Calculated substitution energy, density of states near the Fermi level and change in volume per atom of zinc-doped crystals that contain tin

The values in the table below are the substitution energy, density of states near the Fermi level and change in volume per atom of 7 zinc-doped crystals that contain tin, calculated with r2SCAN using the unnamed code.

| crystal | crystal structure | defect | substitution energy (eV) | DOS within 0.4 eV of the Fermi level (states/eV per atom) | change in volume (%) |
|---|---|---|---|---|---|
| NiCuPd4Sn2 | Pmmm | Zn-doped, cell of 32 atoms | 0.147 | 0.43 | 1.16 |
| LiPd2Sn | Heusler | Zn-doped, cell of 32 atoms | 0.418 | 0.38 | 0.44 |
| La3Co4Sn13 | Pm-3n | Zn-doped, cell of 40 atoms | 0.099 | 0.37 | −0.73 |
| AuSn | NiAs type | Zn-doped, cell of 32 atoms | 0.295 | 0.32 | −0.41 |
| Cu3Sn | P6_3/mmc | Zn-doped, cell of 24 atoms | −0.161 | 0.27 | −2.43 |
| GaCu6Sn | P-6m2 | Zn-doped, cell of 48 atoms | 0.128 | 0.27 | −0.20 |
| CdCu2SnTe2Se2 | Fmm2 | Zn-doped, cell of 32 atoms | −0.248 | 0.21 | 1.51 |

The substitution energy follows the density of states near the Fermi level fairly well, in the sense that crystals whose density of states near the Fermi level is higher mostly have a higher substitution energy too. Not every pair fits, though. Zn-doped NiCuPd4Sn2 has a density of states near the Fermi level of 0.43 states/eV per atom and Zn-doped LiPd2Sn one of 0.38 states/eV per atom, so Zn-doped NiCuPd4Sn2 is the one with the higher density of states near the Fermi level, and still its substitution energy of 0.147 eV is lower than the 0.418 eV of Zn-doped LiPd2Sn. Of all the crystals in the table, Zn-doped LiPd2Sn has the highest substitution energy, at 0.418 eV, while Zn-doped CdCu2SnTe2Se2 has the lowest, at −0.248 eV. All defects here are neutral, with energies given for atoms exchanged with the pure elements.